Calculated values, PET-MAD-S 1.6 in UPET 0.3.1: elastic constant C11 and Poisson's ratio for 17 crystals that contain silver, one row per crystal.

```
crystal                   C11 (GPa)  Poisson's ratio
Cs2LaAgCl6 (Fm-3m)            40.12            0.337
CdAg2SiSe4 (I-4)              63.07            0.389
InAgS2 (I-42d)                63.55            0.410
YMgAg (P-62m)                 67.39            0.365
In2AgBiSe2 (I-4m2)            68.16            0.365
Ca2AgSb (Heusler)             73.16            0.268
MgAg (CsCl type)              80.16            0.308
AlGaAg2S4 (I-4)               84.33            0.353
InAg7 (Fm-3m)                 95.17            0.353
ScAg (CsCl type)             107.79            0.300
AlCuAgPd (F-43m)             135.29            0.402
Al3Cu3Ag (R3m)               167.65            0.308
CuAgSi (P6_3/mmc)            169.14            0.445
Ti4Al5Ag (P4/mmm)            202.75            0.272
AgPt (P4/mmm)                238.65            0.387
AgIr2W (P4/mmm)              312.97            0.304
AgWO3 (cubic perovskite)     465.03            0.339
```

Of all rows, CuAgSi shows the highest Poisson's ratio, at 0.445. The lowest Poisson's ratio belongs to Ca2AgSb, at 0.268. The elastic constant C11 does not follow the Poisson's ratio in any obvious way here. Taking only the 3 crystals that contain copper, I get a mean Poisson's ratio of 0.385. The others give 0.339.